Calculated mean nearest-neighbour distance and Poisson's ratio of crystals of space group P6/mmm

The table below lists the mean nearest-neighbour distance and Poisson's ratio of 6 crystals of space group P6/mmm. All values were calculated with WC in SIESTA.

```json
[
  {"crystal": "Li2Pt", "mean nearest-neighbour distance (Å)": 2.49, "Poisson's ratio": 0.3045},
  {"crystal": "ScNbB4", "mean nearest-neighbour distance (Å)": 2.01, "Poisson's ratio": 0.1290},
  {"crystal": "MgCu2", "mean nearest-neighbour distance (Å)": 2.53, "Poisson's ratio": 0.3071},
  {"crystal": "LaCu2", "mean nearest-neighbour distance (Å)": 2.68, "Poisson's ratio": 0.3569},
  {"crystal": "Li2Zn", "mean nearest-neighbour distance (Å)": 2.54, "Poisson's ratio": 0.2355},
  {"crystal": "Li2Ag", "mean nearest-neighbour distance (Å)": 2.63, "Poisson's ratio": 0.3046}
]
```

As a rule, where the mean nearest-neighbour distance is larger, the Poisson's ratio is higher too. The mean nearest-neighbour distance of Li2Zn is larger than that of Li2Pt, 2.54 Å compared with 2.49 Å, and still its Poisson's ratio is lower: 0.2355 for Li2Zn, 0.3045 for Li2Pt. No crystal here exceeds LaCu2 in Poisson's ratio, which reaches 0.3569, and none falls below ScNbB4, which comes to 0.1290.